### Table of degree of spin polarisation near the Fermi level, maximum atomic spin moment and density of states near the Fermi level: crystals of three elements

Calculated with vdW-DF2 in SIESTA: degree of spin polarisation near the Fermi level, maximum atomic spin moment and density of states near the Fermi level of 6 crystals of three elements. These calculations used structures already relaxed with rev-vdW-DF2.

```
crystal             degree of spin polarisation (%)  max. spin moment of an atom (μB)  DOS within 0.2 eV of the Fermi level (states/eV per atom)
V2TeSe2 (R3m)                                  94.8                              2.29                                                        1.2
ReSnS4 (P3m1)                                  69.1                              0.74                                                        0.4
Mn2SbP2 (P6_3/mmc)                             29.9                              2.19                                                        0.6
VReSe4 (P-6m2)                                 19.1                              0.79                                                        0.7
NbFeS4 (P-6m2)                                 16.5                              1.58                                                        0.7
LiFeI4 (C2/m)                                  10.2                              3.51                                                        0.8
```

The density of states near the Fermi level ranges from 0.4 states/eV per atom for ReSnS4 to 1.2 states/eV per atom for V2TeSe2. Mostly, the density of states near the Fermi level is higher in crystals whose maximum atomic spin moment is larger. Mn2SbP2 and VReSe4 go against this. Mn2SbP2 has the larger maximum atomic spin moment (2.19 μB against 0.79 μB), yet its density of states near the Fermi level is lower: 0.6 states/eV per atom against 0.7 states/eV per atom.